Calculated change in volume per atom and distance to the site's neighbours for point defects in crystals that contain gallium

Below are change in volume per atom and distance to the site's neighbours of 14 point defects in crystals that contain gallium. All values were calculated with PBEsol in GPAW 26.7.0.

| crystal | crystal structure | defect | change in volume (%) | mean distance to neighbours (Å) |
|---|---|---|---|---|
| YScGaAu | P-43m | Ti-doped, cell of 32 atoms | -1.73 | 2.75 |
| AlGaTeS2 | Imm2 | Bi-doped, cell of 30 atoms | -0.03 | 2.70 |
| GaInAs2 | Cm | 16.7% S | 0.43 | 2.54 |
| AlGa2In2As5 | R3m | Hg-doped, cell of 30 atoms | -0.51 | 2.58 |
| Al4GaSb5 | R3m | Se-doped, cell of 40 atoms | -0.50 | 2.61 |
| Ga3AlAs4 | Amm2 | 4.17% Ge | 0.04 | 2.43 |
| Al2GaInS6 | R3 | Hg-doped, cell of 30 atoms | 2.66 | 2.67 |
| GaMoAs | Fmm2 | 20% Sb, +0.8% biaxial strain in the (110) plane | 1.35 | 2.93 |
| GaSb | zinc blende | Sn-doped, cell of 32 atoms | -0.11 | 2.60 |
| Al3Ga3Sb4As2 | Cm | 25% Sn | -0.01 | 2.62 |
| GaCuSe2 | I-42d | 10% Si | 0.32 | 2.42 |
| KGaF4 | I-4m2 | In-doped, cell of 30 atoms | 1.43 | 2.00 |
| GaCdPd10As2 | Pmmm | 10% Ag | 1.22 | 2.62 |
| Li2GaAu | F-43m | Mn-doped, cell of 32 atoms | -0.49 | 2.68 |

GaMoAs with 20% Sb has the largest distance to the site's neighbours at 2.93 Å. In-doped KGaF4 has the smallest distance to the site's neighbours at 2.00 Å. Between distance to the site's neighbours and change in volume per atom the table shows no evident link.